Here we have 12 crystals of space group P4/nmm. Their Drude plasma energy and c-axis product of resistivity and mean free path were computed with PBEsol, using the unnamed code. The formula alone gives the mean atomic mass, so that column does not depend on the calculations.

```
crystal  mean atomic mass (u)  Drude plasma energy (eV)  c-axis product of resistivity and mean free path (×10⁻¹⁶ Ω m²)
NbAlC                      44                      5.80                                                           15.67
RuWN                      100                      5.95                                                           16.53
TiTaN                      81                      3.86                                                           23.28
RhRu                      102                      9.00                                                            5.14
MgAlSi                     26                      6.98                                                           16.77
LiZnSb                     65                      1.61                                                          250.31
HfTaN                     124                      5.36                                                           31.45
NbW                       138                      7.82                                                            7.94
ZrVN                       52                      4.97                                                           10.48
MgAu                      111                      7.65                                                           10.78
TaW                       182                      7.64                                                            7.78
ZrTaN                      95                      5.26                                                           16.32
```

- The c-axis product of resistivity and mean free path runs from 5.14 ×10⁻¹⁶ Ω m² for RhRu up to 250.31 ×10⁻¹⁶ Ω m² for LiZnSb.
- For most of these crystals, a larger c-axis product of resistivity and mean free path goes along with a lower Drude plasma energy.
- The tendency does not hold for MgAlSi compared with ZrVN. Although the c-axis product of resistivity and mean free path of MgAlSi is larger, at 16.77 ×10⁻¹⁶ Ω m² against 10.48 ×10⁻¹⁶ Ω m², its Drude plasma energy of 6.98 eV is higher than the 4.97 eV of ZrVN.
- In the series TiTaN 23.28 ×10⁻¹⁶ Ω m², ZrTaN 16.32 ×10⁻¹⁶ Ω m², HfTaN 31.45 ×10⁻¹⁶ Ω m², only one element changes, moving down its group, but the c-axis product of resistivity and mean free path does not change in one direction throughout.